The table below lists the volume per atom, bulk modulus and density of 16 crystals that contain tantalum. All values were calculated with MACE-MPA-0 in MACE.

<table>
<tr><th>crystal</th><th>structure</th><th>volume per atom (Å³)</th><th>bulk modulus (GPa)</th><th>density (g/cm³)</th></tr>
<tr><td>TaNbS8</td><td>P422</td><td>19.16</td><td>54</td><td>4.597</td></tr>
<tr><td>TaGaGeC</td><td>P3m1</td><td>16.83</td><td>86</td><td>8.271</td></tr>
<tr><td>TiTaAl2</td><td>Pmmm</td><td>16.30</td><td>156</td><td>7.200</td></tr>
<tr><td>ZrTaAl12WMo</td><td>Pmm2</td><td>15.36</td><td>150</td><td>5.917</td></tr>
<tr><td>HfTaSi4</td><td>C2/m</td><td>15.35</td><td>165</td><td>8.504</td></tr>
<tr><td>LaY5Ta2O14</td><td>C2/m</td><td>13.77</td><td>128</td><td>6.410</td></tr>
<tr><td>TaNbN</td><td>P31m</td><td>13.67</td><td>279</td><td>11.654</td></tr>
<tr><td>BaCaTa2O6</td><td>Fm-3m</td><td>13.55</td><td>177</td><td>7.788</td></tr>
<tr><td>HfTa6SiC4</td><td>P-6m2</td><td>13.49</td><td>262</td><td>13.747</td></tr>
<tr><td>ZrTa8AlC6</td><td>P-6m2</td><td>13.11</td><td>255</td><td>12.970</td></tr>
<tr><td>TiTaNi4</td><td>F-43m</td><td>12.82</td><td>205</td><td>10.010</td></tr>
<tr><td>Ti2TaAl3Co6</td><td>Pmm2</td><td>12.77</td><td>176</td><td>7.705</td></tr>
<tr><td>HfTa2NiO8</td><td>P2</td><td>11.81</td><td>171</td><td>8.521</td></tr>
<tr><td>TaCrC2</td><td>P-6m2</td><td>11.60</td><td>168</td><td>9.194</td></tr>
<tr><td>TaNbN2</td><td>Amm2</td><td>10.91</td><td>343</td><td>11.490</td></tr>
<tr><td>HfTa3O8</td><td>Cmmm</td><td>10.55</td><td>299</td><td>11.141</td></tr>
</table>

The highest bulk modulus in the table is found for TaNbN2 (343 GPa), and the lowest bulk modulus for TaNbS8 (54 GPa). It can be seen that bulk modulus and density mostly rise together: the crystals with a higher bulk modulus usually have a higher density.

An exception to this tendency is formed by TiTaAl2 and TaGaGeC. The bulk modulus of TiTaAl2 is higher (156 GPa against 86 GPa), yet its density (7.200 g/cm³) is lower than that of TaGaGeC (8.271 g/cm³). Another exception is seen when BaCaTa2O6 is compared with TaCrC2. Although the bulk modulus of BaCaTa2O6 is higher (177 GPa versus 168 GPa), the density of BaCaTa2O6 is lower, with 7.788 g/cm³ against 9.194 g/cm³.